The following table gives the elastic constant C11 and effective electron mass for 7 crystals that contain titanium. These values come from PBEsol calculations carried out in GPAW.

```
crystal,C11 (GPa),electron mass (mₑ)
TiRuTe (half-Heusler),242.02,0.623
MgTiO3 (cubic perovskite),365.35,0.312
TiNiSi (half-Heusler),291.60,0.861
TiCO4 (F-43m),169.71,2.561
HfTiPb2O6 (P4mm),261.28,0.817
BaTiO3 (cubic perovskite),319.33,0.563
Ba2TiPbO6 (P4mm),261.89,0.440
```

TiCO4 has the largest effective electron mass in the table, and MgTiO3 has the smallest effective electron mass. A larger effective electron mass is, in most cases, accompanied by a lower elastic constant C11. TiNiSi departs from this trend. Its effective electron mass is larger than that of TiRuTe (0.861 mₑ against 0.623 mₑ), yet its elastic constant C11 is higher (291.60 GPa against 242.02 GPa).